Gap between filled and empty levels and maximum atomic spin moment for a set of point defects in crystals that contain arsenic

The table lists gap between filled and empty levels and maximum atomic spin moment for 6 point defects in crystals that contain arsenic. All values were calculated with PBE in GPAW. These calculations start from structures already relaxed with PBEsol.

| crystal | crystal structure | defect | gap between filled and empty levels (eV) | max. spin moment of an atom (μB) |
|---|---|---|---|---|
| Ga3As2P | P3m1 | P-on-Ga antisite (site 3 of 6), cell of 36 atoms | 0.045 | 0.003 |
| Al5As3P2 | Cm | As vacancy (site 1 of 3), cell of 29 atoms | 0.058 | 0.052 |
| ZnSiAs2 | I-42d | As vacancy, cell of 31 atoms | 0.000 | 0.095 |
| Al2Ga5As7 | R3m | Ga vacancy (site 4 of 5), cell of 41 atoms | 0.000 | 0.100 |
| Al6As5P | P3m1 | Al vacancy (site 6 of 6), cell of 47 atoms | 0.000 | 0.182 |
| Al4As3P | P-43m | As interstitial, cell of 65 atoms | 0.206 | 0.227 |

Knowing the maximum atomic spin moment of a crystal here says little about its gap between filled and empty levels.